The table below lists the effective hole mass and effective electron mass of 10 crystals that contain zinc, calculated with rev-vdW-DF2 in CP2K. The mean atomic mass is given by the formula alone, so it is not a calculated result.

\begin{tabular}{lrrr}
\hline
crystal & hole mass (mₑ) & mean atomic mass (u) & electron mass (mₑ) \\
\hline
SrZn2P2 (P-3m1) & 0.20 & 56 & 0.15 \\
ZnCd4HgS6 (Pm) & 0.23 & 76 & 0.08 \\
Zn6WMoN8 (Pm) & 1.45 & 49 & 1.44 \\
ZnAlInSe4 (I-4) & 0.31 & 75 & 0.14 \\
Zn2TeS (P-4m2) & 0.20 & 73 & 0.10 \\
BaZn2P2 (P-3m1) & 0.18 & 66 & 0.13 \\
ZnCdAsPS6 (P1) & 0.88 & 48 & 0.26 \\
Zn2Cd2Te3Se (R3m) & 0.14 & 102 & 0.05 \\
CaZn2P2 (P-3m1) & 0.21 & 47 & 0.31 \\
MgSc4ZnSe8 (F-43m) & 0.34 & 64 & 0.24 \\
\hline
\end{tabular}

Crystals with a larger effective hole mass mostly have a larger effective electron mass as well. Compare ZnCd4HgS6 and SrZn2P2: the effective hole mass is larger for ZnCd4HgS6 (0.23 mₑ, against 0.20 mₑ), but the effective electron mass is smaller (0.08 mₑ, against 0.15 mₑ).